### Crystals that contain silicon and their calculated mean nearest-neighbour distance and c-axis product of resistivity and mean free path

In this exercise we examine 15 crystals that contain silicon. The table reports their mean nearest-neighbour distance and c-axis product of resistivity and mean free path, each calculated with r2SCAN as implemented in VASP 6.6.1.

```
crystal            mean nearest-neighbour distance (Å)  c-axis product of resistivity and mean free path (×10⁻¹⁶ Ω m²)
Pd4SiGe (P4/mmm)                                 2.474                                                            6.90
WSiC (I4mm)                                      2.148                                                           11.26
YSi2 (P6/mmm)                                    2.595                                                           13.06
NbSiC2 (R3m)                                     1.960                                                           13.17
TaSiC2 (R3m)                                     1.961                                                           13.80
TaSiC2 (P-4m2)                                   1.969                                                           15.08
WSiAs (P4/nmm)                                   2.566                                                           16.76
NbSi2C3 (P3m1)                                   1.931                                                           18.23
WSiC2 (P3m1)                                     1.934                                                           19.19
HfWSi (I4mm)                                     2.692                                                           22.47
Y2Si (R-3m)                                      2.844                                                           26.53
TaRu3Si2 (P4/mmm)                                2.540                                                           35.53
WSi2C3 (P3m1)                                    1.910                                                           51.79
NbSiAs (P4/nmm)                                  2.611                                                           60.34
MoSi2C3 (P3m1)                                   1.912                                                          121.93
```

The largest c-axis product of resistivity and mean free path in the table belongs to MoSi2C3 (121.93 ×10⁻¹⁶ Ω m²), the smallest to Pd4SiGe (6.90 ×10⁻¹⁶ Ω m²). No consistent connection between the c-axis product of resistivity and mean free path and the mean nearest-neighbour distance can be discerned in these data.